In the table, calculated values of the formation energy, elastic constant C11 and Debye temperature are given for 7 crystals of space group R3 that contain oxygen. The calculations were performed with MACE at the MACE-MPA-0 level.

| crystal | formation energy (eV/atom) | C11 (GPa) | elastic Debye temperature (K) |
|---|---|---|---|
| RbLiBi2O6 | -1.2128 | 113 | 320.6 |
| YScGa2O6 | -2.7647 | 278 | 522.5 |
| Zn2GePbO6 | -1.4080 | 279 | 438.8 |
| CsLiBi2O6 | -1.1570 | 89 | 297.1 |
| LiAlSn2O6 | -2.1426 | 265 | 550.5 |
| ScRuBi2O6 | -1.7845 | 178 | 313.3 |
| LuAl3O6 | -3.2627 | 369 | 637.7 |

A tendency is observed for the formation energy to be lower where the Debye temperature is higher. Not every pair fits. For RbLiBi2O6 the Debye temperature is 320.6 K and the formation energy is -1.2128 eV/atom. For ScRuBi2O6 they are 313.3 K and -1.7845 eV/atom. The formation energy of RbLiBi2O6 is higher, although its Debye temperature is higher.

Of all entries, CsLiBi2O6 has the highest formation energy and LuAl3O6 the lowest, with -1.1570 eV/atom and -3.2627 eV/atom respectively. When the crystals are divided according to whether they contain bismuth, mean formation energies of -1.3848 eV/atom (for the 3 that do) and -2.3945 eV/atom (for the others) are found.